**Crystals of space group Cmmm: minimum direct gap and transverse speed of sound**

The table lists the minimum direct gap and transverse speed of sound of 8 crystals of space group Cmmm, calculated with PBEsol in VASP 6.6.1.

| crystal | minimum direct gap (eV) | transverse speed of sound (km/s) |
|---|---|---|
| ZnCdF4 | 2.8 | 2.26 |
| Na2YS2F | 1.7 | 3.12 |
| BaSrHf2O6 | 3.7 | 3.57 |
| Y3GaN4 | 0.5 | 3.86 |
| Y3InN4 | 0.8 | 4.01 |
| Y3AlN4 | 0.3 | 4.31 |
| Sc3InN4 | 0.7 | 4.99 |
| ScAlGa2N4 | 0.5 | 5.10 |

Crystals with a higher transverse speed of sound tend to have a smaller minimum direct gap. An exception to this tendency is Sc3InN4: its transverse speed of sound is higher than that of Y3GaN4 (4.99 km/s against 3.86 km/s), yet its minimum direct gap is larger (0.7 eV against 0.5 eV).